# Crystals of space group R3 that contain arsenic: density and volume per atom

We calculated the density and volume per atom of 7 crystals of space group R3 that contain arsenic. The method was PBE, and the program was VASP. The mean atomic mass comes from the formula alone, not from the calculations.

| crystal | density (g/cm³) | mean atomic mass (u) | volume per atom (Å³) |
|---|---|---|---|
| FeNi2AsO6 | 5.86 | 34.41 | 9.75 |
| Li2TaAsO6 | 5.63 | 36.57 | 10.78 |
| Ti2Ni2As3F3 | 4.19 | 49.49 | 19.61 |
| Al6AsP5 | 2.55 | 32.64 | 21.28 |
| Al5InAsP5 | 3.00 | 39.96 | 22.10 |
| Ge3Sn3As8 | 5.33 | 83.81 | 26.11 |
| In8As7P | 5.74 | 92.12 | 26.65 |

The volume per atom ranges from 9.75 Å³ for FeNi2AsO6 to 26.65 Å³ for In8As7P. The table shows a trend. When the mean atomic mass is higher, the volume per atom is mostly larger too. Compare Li2TaAsO6 and Al6AsP5: mean atomic mass 36.57 u and 32.64 u, volume per atom 10.78 Å³ and 21.28 Å³. Here the crystal with the higher mean atomic mass has the smaller volume per atom, against the trend. Group the crystals that contain phosphorus. There are 3 of them, with a mean volume per atom of 23.34 Å³. The others average 16.56 Å³.